Using revTPSS in VASP, minimum direct gap and volume per atom were calculated for 10 crystals of three elements, and the table gives the results. Unlike the other columns, the mean atomic mass comes from the formula, not from the calculations.

| crystal | structure | minimum direct gap (eV) | volume per atom (Å³) | mean atomic mass (u) |
|---|---|---|---|---|
| CsAuBr3 | I4/mmm | 0.6 | 35.082 | 113.9 |
| Si2GeC3 | P3m1 | 2.9 | 10.798 | 27.5 |
| ZrHf3O8 | P-42m | 4.6 | 11.069 | 62.9 |
| Si4Ge3Sn | Pmm2 | 0.4 | 22.901 | 56.1 |
| CaZn2P2 | P-3m1 | 1.2 | 18.725 | 46.6 |
| TiCoSb | half-Heusler | 1.8 | 16.430 | 76.2 |
| HfTiO4 | Cmmm | 2.3 | 11.580 | 48.4 |
| Sc3In2N5 | I4/mmm | 0.4 | 12.025 | 43.5 |
| In2AsP | P-4m2 | 0.2 | 27.203 | 83.9 |
| NaBiS2 | R-3m | 1.7 | 23.908 | 74.0 |

The volume per atom and the minimum direct gap tend to move in opposite directions: a crystal whose volume per atom is larger usually has a smaller minimum direct gap. NaBiS2 runs against this: its volume per atom is larger than that of Sc3In2N5 (23.908 Å³ against 12.025 Å³), yet its minimum direct gap, 1.7 eV, is larger than the 0.4 eV of Sc3In2N5.